### Density of states near the Fermi level and net spin moment per atom of crystals that contain oxygen

The following table gives calculated values for the density of states near the Fermi level and net spin moment per atom of 15 crystals that contain oxygen. All values come from PW91 calculations performed in FLEUR. Before the calculations, the structures were relaxed with PBEsol.

```
crystal           structure  DOS within 0.2 eV of the Fermi level (states/eV per atom)  net moment per atom (μB)
VO2                P4_2/mnm                                                      0.484                      0.33
La2AlRuO6             Fm-3m                                                      0.367                      0.09
CdCuO2                 P3m1                                                      0.798                      0.00
LuScMn2O6             P-3m1                                                      0.130                      0.77
NbRuO4                 Cmmm                                                      0.676                      0.05
CdNi3O4               Pm-3m                                                      0.380                      0.72
Nd2CuO4              I4/mmm                                                      0.764                      0.82
BaFeO3     cubic perovskite                                                      0.230                      0.70
SrRuO3     cubic perovskite                                                      0.471                      0.36
Eu2CuO4              I4/mmm                                                      1.026                      1.69
LaCrAsO              P4/nmm                                                      0.349                      0.57
BiFeO3                  R3m                                                      0.566                      0.63
RuPbO3     cubic perovskite                                                      0.536                      0.30
MoO2                 rutile                                                      0.395                      0.64
La2TiFeO6            P4/mmm                                                      0.398                      0.13
```

The values of the net spin moment per atom and the density of states near the Fermi level vary independently of each other in this table, as far as can be seen.